### Crystals that contain iodine, with calculated elastic constant C33, minimum optical phonon frequency and effective electron mass

Calculated data: elastic constant C33, minimum optical phonon frequency and effective electron mass of 11 crystals that contain iodine. Method: PBE+D3(BJ). Program: GPAW 26.7.0.

```json
[
  {"crystal": "ZrPI", "structure": "P3m1", "C33 (GPa)": 50.6, "min. optical phonon at Γ (cm⁻¹)": 94.60, "electron mass (mₑ)": 0.668},
  {"crystal": "HfAsI", "structure": "P3m1", "C33 (GPa)": 47.8, "min. optical phonon at Γ (cm⁻¹)": 77.47, "electron mass (mₑ)": 0.476},
  {"crystal": "Be2PI", "structure": "P3m1", "C33 (GPa)": 46.8, "min. optical phonon at Γ (cm⁻¹)": 72.04, "electron mass (mₑ)": 0.481},
  {"crystal": "Be2AsI", "structure": "P3m1", "C33 (GPa)": 42.7, "min. optical phonon at Γ (cm⁻¹)": 51.93, "electron mass (mₑ)": 0.398},
  {"crystal": "Mg2PI", "structure": "R3m", "C33 (GPa)": 36.8, "min. optical phonon at Γ (cm⁻¹)": 49.39, "electron mass (mₑ)": 0.192},
  {"crystal": "BiSbI6", "structure": "R3", "C33 (GPa)": 18.7, "min. optical phonon at Γ (cm⁻¹)": 35.19, "electron mass (mₑ)": 0.504},
  {"crystal": "MgCdPI", "structure": "P3m1", "C33 (GPa)": 31.0, "min. optical phonon at Γ (cm⁻¹)": 32.76, "electron mass (mₑ)": 0.082},
  {"crystal": "SnPbI6", "structure": "R3", "C33 (GPa)": 20.5, "min. optical phonon at Γ (cm⁻¹)": 28.95, "electron mass (mₑ)": 0.895},
  {"crystal": "CdHgI4", "structure": "P-4m2", "C33 (GPa)": 15.3, "min. optical phonon at Γ (cm⁻¹)": 16.25, "electron mass (mₑ)": 0.230},
  {"crystal": "MgHgI4", "structure": "P-4m2", "C33 (GPa)": 14.9, "min. optical phonon at Γ (cm⁻¹)": 15.58, "electron mass (mₑ)": 0.326},
  {"crystal": "CdHgI2Br2", "structure": "P-4m2", "C33 (GPa)": 14.8, "min. optical phonon at Γ (cm⁻¹)": 13.15, "electron mass (mₑ)": 0.263}
]
```

The highest elastic constant C33 is that of ZrPI, at 50.6 GPa. The lowest elastic constant C33 is that of CdHgI2Br2, at 14.8 GPa. The minimum optical phonon frequency follows the elastic constant C33 in most cases. A higher elastic constant C33 tends to mean a higher minimum optical phonon frequency. Compare MgCdPI with BiSbI6. MgCdPI has the higher elastic constant C33 (31.0 GPa against 18.7 GPa), but its minimum optical phonon frequency is lower (32.76 cm⁻¹ against 35.19 cm⁻¹).